Here you will find 11 point defects in crystals that contain indium with their distance to the site's neighbours and change in volume per atom, each value calculated using PBE+D3(BJ) as implemented in Quantum ESPRESSO.

| crystal | crystal structure | defect | mean distance to neighbours (Å) | change in volume (%) |
|---|---|---|---|---|
| In3Ag7 | P3m1 | 16.7% Sn | 3.02 | 0.4 |
| GaInSe2 | P6_3mc | 25% P, −1.5% biaxial strain in the (0001) plane | 2.30 | -3.9 |
| In2BiSb | P4mm | Te-doped, cell of 32 atoms | 3.03 | 0.2 |
| In8Te3Se3S2 | P3m1 | 12.5% Si | 2.52 | -1.9 |
| In4Te2SeS | P3m1 | Br-doped, cell of 32 atoms | 2.87 | 1.5 |
| InSe | R3m | Zn-doped, cell of 28 atoms | 2.51 | -1.8 |
| In2BiF | P4/nmm | 25% Se | 2.91 | -0.9 |
| Ga2In2TeSe3 | P3m1 | 25% Ge | 2.58 | 1.3 |
| In2SeS | R3m | 25% Cl | 2.73 | 0.2 |
| AlInAs2 | P-4m2 | 25% Si | 2.53 | -0.6 |
| Ga3InTe4 | P3m1 | 25% P | 2.40 | -8.9 |

As a rough rule in this set, the larger the distance to the site's neighbours, the larger the change in volume per atom, with some pairs breaking the pattern. A case that breaks the pattern is Te-doped In2BiSb. Its distance to the site's neighbours of 3.03 Å is larger than the 2.87 Å of Br-doped In4Te2SeS, and yet its change in volume per atom, at 0.2 %, is smaller than the 1.5 % of Br-doped In4Te2SeS. At 3.03 Å, Te-doped In2BiSb tops the table in distance to the site's neighbours, while GaInSe2 with 25% P sits at the bottom with 2.30 Å.